The table contains 15 point defects in crystals that contain titanium together with their distance to the site's neighbours, change in volume per atom and density of states near the Fermi level, which were calculated with r2SCAN+D3(BJ) in VASP.

| crystal | crystal structure | defect | mean distance to neighbours (Å) | change in volume (%) | DOS within 0.4 eV of the Fermi level (states/eV per atom) |
|---|---|---|---|---|---|
| HfTi4Se7S3 | P3m1 | 11.1% P | 2.4179 | −1.00 | 0.233 |
| HfTiSe2S2 | P2/m | Al-doped, cell of 24 atoms | 2.4831 | −0.84 | 0.210 |
| TiMoSe2S2 | P3m1 | 12.5% As | 2.5274 | 0.09 | 0.371 |
| TiMoS4 | P-6m2 | As-doped, cell of 24 atoms | 2.5372 | −0.23 | 0.361 |
| TiSn2S6 | P-31m | 16.7% Sb | 2.5458 | −0.04 | 0.165 |
| TiMoSe4 | P-6m2 | Ta-doped, cell of 24 atoms | 2.5743 | 1.02 | 0.383 |
| Zr2TiSe6 | C2/m | Ta-doped, cell of 27 atoms | 2.5915 | −1.77 | 0.310 |
| HfTiSe4 | P-3m1 | 25% Cl | 2.6142 | −4.57 | 0.432 |
| TiSe2 | CdI2 type | 25% Hf | 2.6284 | 4.06 | 0.238 |
| TiCl3 | R-3 | 25% Sn | 2.7232 | 12.40 | 0.276 |
| TiMoTe2S2 | P3m1 | Sb-doped, cell of 24 atoms | 2.7310 | 1.87 | 0.438 |
| TiTe2 | CdI2 type | Sc-doped, cell of 27 atoms | 2.8577 | 1.40 | 0.369 |
| TiMoTe2Se2 | P3m1 | Bi-doped, cell of 24 atoms | 2.8838 | 1.31 | 0.383 |
| TiMo3Te8 | Pm | 6.25% Bi | 2.9039 | 0.31 | 0.467 |
| ZrTiSe4 | P2/m | 25% Bi | 3.0035 | 5.27 | 0.493 |

Of all the crystals in the table, ZrTiSe4 with 25% Bi had the largest distance to the site's neighbours (3.0035 Å), and HfTi4Se7S3 with 11.1% P had the smallest distance to the site's neighbours (2.4179 Å). When the crystals were compared, those with a higher density of states near the Fermi level mostly also had a larger distance to the site's neighbours. TiMoSe2S2 with 12.5% As and TiSe2 with 25% Hf went against this. With 0.371 states/eV per atom, TiMoSe2S2 with 12.5% As had a higher density of states near the Fermi level than TiSe2 with 25% Hf, which had 0.238 states/eV per atom. Even so, the distance to the site's neighbours of TiMoSe2S2 with 12.5% As, 2.5274 Å, was smaller than that of TiSe2 with 25% Hf, 2.6284 Å. The mean distance to the site's neighbours was 2.8441 Å for the 4 crystals that contain tellurium and 2.6042 Å for the remaining ones.